The defect formation energy, maximum atomic spin moment and maximum shift of a host atom of 6 point defects in crystals that contain silicon are listed below. They were computed with Quantum ESPRESSO 7.5, using PBE.

```
crystal     crystal structure                                      defect  defect formation energy (eV)  max. spin moment of an atom (μB)  max. shift of a host atom (Å)
VNiSi            half-Heusler                 V vacancy, cell of 23 atoms                          0.26                              0.28                            0.1
CdSiN2                    R3m   N vacancy (4-fold site), cell of 27 atoms                         -0.37                              0.09                            0.3
TiSiO4                    I-4                Ti vacancy, cell of 23 atoms                         16.61                              0.64                            0.5
V6SiGe                   Pm-3         Si-on-Ge antisite, cell of 32 atoms                         -0.54                              0.06                            0.0
Si3GeSn2N8                 Pm  Sn vacancy (site 2 of 2), cell of 27 atoms                          7.20                              0.55                            0.2
BaTiSi3O9               P-6c2           Ba interstitial, cell of 29 atoms                          0.71                              0.82                            0.1
```

The defect formation energy is highest for the Ti vacancy in TiSiO4, with 16.61 eV. It is lowest for the Si-on-Ge antisite in V6SiGe, with -0.54 eV. Most crystals with a higher defect formation energy also have a larger maximum atomic spin moment. The rule is not strict. The Ti vacancy in TiSiO4 and the Ba interstitial in BaTiSi3O9 go against this tendency. The defect formation energy of the Ti vacancy in TiSiO4 is higher, 16.61 eV against 0.71 eV. Yet its maximum atomic spin moment is smaller, 0.64 μB against 0.82 μB.